## Crystals that contain iron and their calculated degree of spin polarisation near the Fermi level, maximum atomic spin moment and density of states near the Fermi level

GPAW calculations at the PBEsol level were carried out for 6 crystals that contain iron, and the resulting degree of spin polarisation near the Fermi level, maximum atomic spin moment and density of states near the Fermi level are tabulated below. The calculations were performed on structures previously relaxed at the r2SCAN level.

```
crystal             degree of spin polarisation (%)  max. spin moment of an atom (μB)  DOS within 0.2 eV of the Fermi level (states/eV per atom)
TaFePb2O6 (Pmm2)                              51.79                               3.6                                                        0.2
InFeO3 (R3c)                                  48.19                               3.8                                                        0.6
Ba2NbFeO6 (P4/mmm)                            43.06                               3.4                                                        0.3
NbFePb2O6 (P4/mmm)                            41.17                               3.3                                                        0.3
Fe2O3 (R-3c)                                  26.20                               3.0                                                        1.3
TlFeAg2S4 (I-4)                                1.78                               3.2                                                        0.4
```

Where the maximum atomic spin moment is larger, the degree of spin polarisation near the Fermi level is, as a rule, higher too. Against this trend, the degree of spin polarisation near the Fermi level of InFeO3 (48.19 %) is lower than that of TaFePb2O6 (51.79 %), even though the maximum atomic spin moment of InFeO3 (3.8 μB) is larger than that of TaFePb2O6 (3.6 μB). The largest maximum atomic spin moment in the table is found for InFeO3 (3.8 μB), the smallest for Fe2O3 (3.0 μB).